# Calculated change in volume per atom and distance to the site's neighbours for point defects in crystals that contain titanium

Using UPET 0.3.1 and the PET-MAD-S 1.6 method, we computed the change in volume per atom and distance to the site's neighbours for 11 point defects in crystals that contain titanium, and the table gathers them in one place.

```
crystal    crystal structure                      defect  change in volume (%)  mean distance to neighbours (Å)
TiSi                    Cmmm  Sc-doped, cell of 32 atoms                   1.1                            2.825
TiNbAl5Cu             P4/mmm  Ta-doped, cell of 32 atoms                  −0.1                            2.815
TiInNi2              Heusler                    12.5% Hf                   1.1                            2.682
HfTi7Si8                  Pm                    6.25% Al                   0.8                            2.642
TiTaSi4                 Amm2                    8.33% Ge                   1.0                            2.609
Ti3CN2                 P-3m1                     12.5% P                   4.3                            2.292
TiTaC2                  R-3m   B-doped, cell of 28 atoms                   0.7                            2.226
TiN                rock salt                    12.5% Zr                   3.7                            2.198
Ti3Nb2CN4                 Cm                    16.7% Ta                  −0.1                            2.192
TiSiC2                  P3m1  Al-doped, cell of 36 atoms                  −0.6                            1.978
TiSiO4                  Cmmm                    12.5% Al                   1.1                            1.899
```

Of all the crystals in the table, Sc-doped TiSi has the largest distance to the site's neighbours, at 2.825 Å, and TiSiO4 with 12.5% Al has the smallest, at 1.899 Å. In this table, the change in volume per atom and the distance to the site's neighbours show no clear relation to each other. Of the crystals in the table, 4 contain carbon. Their mean distance to the site's neighbours is 2.172 Å, against 2.524 Å for the others.